Calculated values of transverse speed of sound, mean nearest-neighbour distance and density of states near the Fermi level for 15 crystals that contain gallium follow. Method: PBEsol, program: VASP.

| crystal | structure | transverse speed of sound (km/s) | mean nearest-neighbour distance (Å) | DOS within 0.2 eV of the Fermi level (states/eV per atom) |
|---|---|---|---|---|
| Hf2Ga | I4/mcm | 2.34 | 2.7565 | 0.91 |
| GaPt3 | Cu3Au type | 2.26 | 2.7502 | 0.63 |
| MgZrGaRu | F-43m | 2.40 | 2.7835 | 0.61 |
| YGaAu | P6_3/mmc | 2.32 | 2.7595 | 0.45 |
| NbGaN2 | P3m1 | 3.09 | 1.9808 | 0.40 |
| Al3Ga | Cmmm | 2.36 | 2.8359 | 0.39 |
| Ga2Pt | antifluorite | 1.46 | 2.5635 | 0.39 |
| Mg3GaC | Pm-3m | 3.89 | 2.3677 | 0.33 |
| Ga2IrRu | Heusler | 2.82 | 2.5990 | 0.33 |
| GaIn3N4 | Pm-3m | 3.62 | 2.2846 | 0.24 |
| TiGaFeCo | F-43m | 3.89 | 2.4812 | 0.19 |
| GaIn2AsN2 | Imm2 | 2.70 | 2.1069 | 0.16 |
| Al2GaPN2 | P3m1 | 3.94 | 1.9909 | 0.10 |
| AlGa2As2N | P3m1 | 2.80 | 2.1967 | 0.07 |
| Ga4Sb3P | P-43m | 2.53 | 2.5027 | 0.02 |

As a rule, the entries with larger mean nearest-neighbour distances show lower transverse speeds of sound. Compare MgZrGaRu with Ga2Pt: mean nearest-neighbour distance 2.7835 Å and 2.5635 Å, transverse speed of sound 2.40 km/s and 1.46 km/s. Here the larger mean nearest-neighbour distance comes with the higher transverse speed of sound. A pair close in mean nearest-neighbour distance is TiGaFeCo and Ga4Sb3P (2.4812 Å, 2.5027 Å). Their transverse speeds of sound are 3.89 km/s and 2.53 km/s. Al2GaPN2 has the highest transverse speed of sound in the table, 3.94 km/s, and Ga2Pt the lowest, 1.46 km/s.